# Electron affinity and band gap of films that contain chlorine, calculated values

For 9 films that contain chlorine, the electron affinity and band gap were computed with optB88-vdW in CP2K. The table shows them. The crystal structures had been relaxed with PBEsol before these calculations.

```
crystal        crystal structure                     film  electron affinity (eV)  band gap (eV)
CsCl(001)                      –  14 Å, Cs at the surface                     1.3           4.63
Ba2BrCl3(001)                  –   9 Å, Br at the surface                     2.1           4.95
CsTlCl2(001)                   –  14 Å, Tl at the surface                     2.9           3.41
Cs2HfCl6(111)              Fm-3m                    6.0 Å                     2.7           4.39
Ba2ICl3(001)                   –    9 Å, I at the surface                     2.4           4.25
CsRbCl2(001)                   –  14 Å, Rb at the surface                     1.6           4.53
Ba2Cl3F(001)                   –    9 Å, F at the surface                     1.6           4.70
CsAgCl2(001)                   –  14 Å, Ag at the surface                     5.1           2.11
BaCl2(001)                     –   9 Å, Cl at the surface                     1.9           5.16
```

On the whole, the band gap is smaller where the electron affinity is larger. BaCl2(001) and CsCl(001) go against this. The electron affinity of BaCl2(001) is larger (1.9 eV against 1.3 eV), but its band gap is larger (5.16 eV against 4.63 eV). Likewise, the electron affinity of Ba2BrCl3(001) is larger than that of CsRbCl2(001) (2.1 eV and 1.6 eV), yet its band gap is larger, with 4.95 eV for Ba2BrCl3(001) and 4.53 eV for CsRbCl2(001). CsAgCl2(001) has the largest electron affinity in the table (5.1 eV). The smallest electron affinity belongs to CsCl(001) (1.3 eV).